**Comparison of point defects in crystals that contain barium by calculated change in volume per atom and distance to the site's neighbours**

Listed below are the change in volume per atom and distance to the site's neighbours of 10 point defects in crystals that contain barium, as calculated with SevenNet-l3i5 in SevenNet 0.13.0.

| crystal | crystal structure | defect | change in volume (%) | mean distance to neighbours (Å) |
|---|---|---|---|---|
| BaPd2As2 | P4/mmm | 25% K | 0.8 | 3.6488 |
| BaPt5 | P6/mmm | 25% La, −1.5% biaxial strain in the (0001) plane | 0.0 | 3.3883 |
| BaMg2Tl | Heusler | Hg-doped, cell of 32 atoms | −0.9 | 3.2730 |
| BaS | rock salt | 25% N | −2.1 | 3.2452 |
| BaAlBO3F2 | P-62c | Sr-doped, cell of 48 atoms | −1.5 | 2.8737 |
| BaCu6As2 | P4/mmm | Ge-doped, cell of 36 atoms | 0.0 | 2.4477 |
| BaB6 | Pm-3m | 4.17% Cl | 4.8 | 2.2327 |
| Ba2FeMoO6 | Fm-3m | Ta-doped, cell of 40 atoms | −1.8 | 2.0204 |
| BaLa2PdO5 | P4/mbm | Fe-doped, cell of 36 atoms | −0.5 | 1.9789 |
| BaMg2P2O8 | R-3 | 25% As | 2.2 | 1.7219 |

A clear correlation between change in volume per atom and distance to the site's neighbours is not found in the present data.